**Calculated density and volume per atom of crystals of space group P6/mmm that contain vanadium**

For 6 crystals of space group P6/mmm that contain vanadium, we calculated the density and volume per atom with PBE, using the unnamed plane-wave code, and the results are collected in the table below. The mean atomic mass in the table is not a calculated result, but follows directly from the chemical formula.

| crystal | mean atomic mass (u) | density (g/cm³) | volume per atom (Å³) |
|---|---|---|---|
| V2AlC | 35.22 | 4.47 | 13.08 |
| VSi2 | 35.70 | 4.52 | 13.11 |
| V4Si | 46.37 | 4.05 | 19.02 |
| V | 50.94 | 5.97 | 14.18 |
| V2Br | 60.60 | 6.23 | 16.15 |
| VGe3 | 67.21 | 5.16 | 21.64 |

As a rule, though not without exceptions, a higher mean atomic mass goes along with a larger volume per atom in this set. The trend does not hold for V and V4Si. Although the mean atomic mass of V, 50.94 u, is higher than that of V4Si, 46.37 u, its volume per atom is smaller, at 14.18 Å³ against 19.02 Å³. PBE usually gives volumes slightly larger than measured ones, and so densities that are slightly too low.